For 10 crystals that contain rhenium, the volume per atom, density and formation energy were calculated with rev-vdW-DF2 using VASP 6.6.1, and the results are collected in the table below. Do not count the mean atomic mass among the results. You can work it out from the formula.

```json
[
  {"crystal": "ReMoTe2SeS", "structure": "P3m1", "volume per atom (Å³)": 21.73, "density (g/cm³)": 8.256, "formation energy (eV/atom)": -0.25, "mean atomic mass (u)": 108.07},
  {"crystal": "Re2TeS3", "structure": "Pmn2_1", "volume per atom (Å³)": 19.57, "density (g/cm³)": 8.433, "formation energy (eV/atom)": -0.24, "mean atomic mass (u)": 99.37},
  {"crystal": "ReWSe2S2", "structure": "P3m1", "volume per atom (Å³)": 18.99, "density (g/cm³)": 8.627, "formation energy (eV/atom)": -0.49, "mean atomic mass (u)": 98.69},
  {"crystal": "Re4Se5S3", "structure": "Cm", "volume per atom (Å³)": 19.63, "density (g/cm³)": 8.711, "formation energy (eV/atom)": -0.29, "mean atomic mass (u)": 102.99},
  {"crystal": "ReTeS", "structure": "Pm", "volume per atom (Å³)": 21.51, "density (g/cm³)": 8.902, "formation energy (eV/atom)": -0.18, "mean atomic mass (u)": 115.29},
  {"crystal": "PtReSe4", "structure": "P2/m", "volume per atom (Å³)": 20.69, "density (g/cm³)": 9.324, "formation energy (eV/atom)": -0.14, "mean atomic mass (u)": 116.20},
  {"crystal": "ReMo3Se8", "structure": "Imm2", "volume per atom (Å³)": 20.41, "density (g/cm³)": 7.498, "formation energy (eV/atom)": -0.54, "mean atomic mass (u)": 92.15},
  {"crystal": "ReMoSn2S8", "structure": "Pmm2", "volume per atom (Å³)": 20.72, "density (g/cm³)": 5.182, "formation energy (eV/atom)": -0.39, "mean atomic mass (u)": 64.67},
  {"crystal": "Re2Mo2Se7S", "structure": "Cm", "volume per atom (Å³)": 20.13, "density (g/cm³)": 7.901, "formation energy (eV/atom)": -0.47, "mean atomic mass (u)": 95.76},
  {"crystal": "ReMoTeSe3", "structure": "P3m1", "volume per atom (Å³)": 21.81, "density (g/cm³)": 8.207, "formation energy (eV/atom)": -0.26, "mean atomic mass (u)": 107.78}
]
```

Start with the extremes. PtReSe4 has the highest density in the table, at 9.324 g/cm³. ReMoSn2S8 has the lowest, at 5.182 g/cm³. Now compare mean atomic mass and density. Crystals with a higher mean atomic mass mostly have a higher density as well. This is a tendency, not a strict rule.

Here is a case that breaks the rule. ReMoTeSe3 has a mean atomic mass of 107.78 u, ReWSe2S2 one of 98.69 u. So the mean atomic mass is higher for ReMoTeSe3. Its density is 8.207 g/cm³, though, and that is lower than 8.627 g/cm³ for ReWSe2S2. Why is ReMoTeSe3 the less dense one? Its atoms are heavier, so mass does not explain it. The volume does. Each atom of ReMoTeSe3 occupies 21.81 Å³, against 18.99 Å³ in ReWSe2S2. In this table, 5 crystals contain molybdenum. Their mean density is 7.409 g/cm³. The remaining crystals average 8.799 g/cm³.